## Mean nearest-neighbour distance, density of states near the Fermi level and formation energy of crystals of space group I4/mmm

Using PBE in GPAW, we calculated the mean nearest-neighbour distance, density of states near the Fermi level and formation energy of 12 crystals of space group I4/mmm, and the results are listed below. The column for mean atomic mass is taken from the formula of each crystal, not from the calculations.

| crystal | mean nearest-neighbour distance (Å) | mean atomic mass (u) | DOS within 0.2 eV of the Fermi level (states/eV per atom) | formation energy (eV/atom) |
|---|---|---|---|---|
| HfTi2N3 | 2.1097 | 52.7 | 0.4 | -1.6727 |
| LaPd2P2 | 2.5568 | 82.7 | 0.3 | -1.0074 |
| In2TeO2 | 2.4416 | 77.8 | 0.2 | -0.8555 |
| ScAu2 | 2.8873 | 146.3 | 0.4 | -0.8400 |
| CsHf2P2 | 2.8719 | 110.4 | 0.5 | -0.7480 |
| TiGa3 | 2.6924 | 64.3 | 0.4 | -0.3780 |
| VNi2 | 2.4774 | 56.1 | 0.8 | -0.2151 |
| Zr2Zn | 2.9264 | 82.6 | 1.1 | -0.1766 |
| MoGe2 | 2.6929 | 80.4 | 0.3 | -0.1569 |
| ZrAg2 | 2.9151 | 102.3 | 0.6 | -0.0765 |
| MnFe3Ni4 | 2.5304 | 57.2 | 0.9 | -0.0332 |
| In2AgS4 | 2.4123 | 66.5 | 0.8 | 0.0781 |

- A larger mean nearest-neighbour distance mostly comes with a higher mean atomic mass in this table, though not in every case.
- Exceptions exist. For Zr2Zn, the mean nearest-neighbour distance is 2.9264 Å and the mean atomic mass 82.6 u, for CsHf2P2 they are 2.8719 Å and 110.4 u, so the mean nearest-neighbour distance of Zr2Zn is larger while its mean atomic mass is lower.
- A similar mean nearest-neighbour distance does not guarantee a similar mean atomic mass. For ScAu2 the values are 2.8873 Å and 146.3 u, for ZrAg2 they are 2.9151 Å and 102.3 u.